**Calculated maximum zone-centre phonon frequency without LO shift, mean nearest-neighbour distance and density for crystals of space group P-4m2 that contain oxygen**

Each row is one of 9 crystals of space group P-4m2 that contain oxygen. The columns hold the maximum zone-centre phonon frequency without LO shift, mean nearest-neighbour distance and density. We calculated them in the unnamed code with PBEsol.

\begin{tabular}{lrrr}
\hline
crystal & max. phonon at Γ, no LO shift (cm⁻¹) & mean nearest-neighbour distance (Å) & density (g/cm³) \\
\hline
Zn3CdO4 & 521.2 & 1.9991 & 6.08 \\
LaTaO4 & 649.0 & 2.1555 & 8.64 \\
LuTaO4 & 660.0 & 2.0677 & 10.55 \\
YTaO4 & 663.6 & 2.0942 & 8.23 \\
ScSbO4 & 666.9 & 2.0348 & 5.93 \\
Hf3SnO8 & 672.1 & 2.0482 & 9.74 \\
ScTaO4 & 678.5 & 2.0097 & 7.73 \\
HfSnO4 & 679.0 & 2.0385 & 8.88 \\
NbAlO4 & 730.5 & 1.9004 & 5.23 \\
\hline
\end{tabular}

Compare the mean nearest-neighbour distance with the density. On the whole, a larger mean nearest-neighbour distance comes with a higher density. Compare LaTaO4 with LuTaO4. The mean nearest-neighbour distance is 2.1555 Å for LaTaO4 and 2.0677 Å for LuTaO4. By the tendency, you would expect the opposite of what we find: the density of LaTaO4 is lower, 8.64 g/cm³ against 10.55 g/cm³. YTaO4 and Hf3SnO8 are another exception. YTaO4 has the larger mean nearest-neighbour distance (2.0942 Å against 2.0482 Å). Yet its density is lower: 8.23 g/cm³ against 9.74 g/cm³. Among the crystals that contain tantalum, 4 in all, the mean density is 8.79 g/cm³. Among the others it is 7.17 g/cm³. Compare ScSbO4 with HfSnO4. The mean nearest-neighbour distance is almost equal (2.0348 Å and 2.0385 Å). The density is not: 5.93 g/cm³ for ScSbO4, 8.88 g/cm³ for HfSnO4.